The table below gives calculated values of the lattice parameter a and degree of spin polarisation near the Fermi level for 11 crystals of space group P4/nmm. All calculations used r2SCAN as implemented in VASP.

| crystal | a (Å) | degree of spin polarisation (%) |
|---|---|---|
| CdCoO2 | 3.210 | 97 |
| Gd2BiN | 4.599 | 93 |
| CoPdGe | 3.593 | 79 |
| CaFeSbF | 3.844 | 56 |
| TiHg | 3.430 | 51 |
| Co2As | 3.571 | 46 |
| Mn2Sb | 4.040 | 40 |
| LiFeSb | 3.918 | 31 |
| PdRuGe | 3.811 | 25 |
| Fe2Sb | 4.020 | 24 |
| FeMo | 3.083 | 13 |

No clear relation between lattice parameter a and degree of spin polarisation near the Fermi level is apparent in this table. Of the crystals in the table, 3 contain cobalt. Their mean degree of spin polarisation near the Fermi level is 74 %, whereas that of the others is 42 %.